# Computed values of ionisation energy, band gap and mean nearest-neighbour distance for films with (100) faces that contain arsenic

For 9 films with (100) faces that contain arsenic, the ionisation energy, band gap and mean nearest-neighbour distance were obtained from PBEsol calculations carried out with VASP, and the results are collected in the following table.

```
crystal               crystal structure                     film  ionisation energy (eV)  band gap (eV)  mean nearest-neighbour distance (Å)
Al3In2As5(100)                     Imm2                    4.1 Å                    5.45           1.75                                 2.45
Ga2AsP(100)                      Pmn2_1                    3.9 Å                    5.40           1.63                                 2.32
Al3SbAs2(100)                      Imm2                   10.3 Å                    5.18           0.60                                 2.48
In5As4P(100)                      I-4m2                    4.3 Å                    5.13           1.48                                 2.56
GaInAs2(100)                          –  12 Å, As at the surface                    5.00           0.90                                 2.48
Ga3SbAs2(100)                        C2                    6.2 Å                    4.97           0.20                                 2.48
Ga3In3As5N(100)                       –   12 Å, N at the surface                    4.93           0.61                                 2.31
CuAsS(100)                         Pnma                   11.3 Å                    4.36           0.15                                 2.24
Al2Ga2In2Sb3As3(100)                  –   8 Å, Sb at the surface                    4.35           0.30                                 2.52
```

The extremes of the band gap in this set are Al3In2As5(100), at 1.75 eV, and CuAsS(100), at 0.15 eV, the former being the largest and the latter the smallest. As a rule, those crystals whose ionisation energy is higher also have a band gap that is larger. Not every crystal fits. Al3SbAs2(100) has a higher ionisation energy than GaInAs2(100) (5.18 eV against 5.00 eV), but a smaller band gap (0.60 eV against 0.90 eV). Averaged over the 3 crystals that contain antimony, the band gap is 0.37 eV. For the remaining crystals the average is 1.09 eV. Although the ionisation energy of GaInAs2(100) (5.00 eV) is close to that of Ga3SbAs2(100) (4.97 eV), the two differ markedly in band gap, with 0.90 eV and 0.20 eV.